## Calculated values of density, formation energy and volume per atom for crystals of space group P3m1 that contain sulfur

The table below lists the density, formation energy and volume per atom of 7 crystals of space group P3m1 that contain sulfur, which I calculated with PET-MAD-S 1.6 in UPET 0.3.1.

```
crystal     density (g/cm³)  formation energy (eV/atom)  volume per atom (Å³)
Hg6SeS5               7.470                      −0.228                 26.73
CuSbS2                5.046                      −0.257                 20.52
Cd6SeS5               4.883                      −0.814                 25.90
Zn6TeSe2S3            4.855                      −0.857                 22.06
Zn6CdHgS8             4.749                      −0.875                 21.02
ZrMoCS                6.777                      −0.916                 14.16
Zn6SeS5               4.349                      −0.991                 20.10
```

Hg6SeS5 has the largest volume per atom in the table, at 26.73 Å³, while the smallest volume per atom, 14.16 Å³, belongs to ZrMoCS. In general, the volume per atom is larger where the formation energy is higher, though not in every case.

The tendency does not hold for CuSbS2 and Zn6TeSe2S3. The formation energy of CuSbS2 is higher (−0.257 eV/atom, against −0.857 eV/atom for Zn6TeSe2S3). Its volume per atom is smaller (20.52 Å³, against 22.06 Å³). For the series Zn6SeS5 20.10 Å³, Cd6SeS5 25.90 Å³, Hg6SeS5 26.73 Å³, in which a single element moves down its group, I find a volume per atom that increases at each step. The 4 crystals that contain selenium have a mean volume per atom of 23.70 Å³, compared with 18.57 Å³ for the others.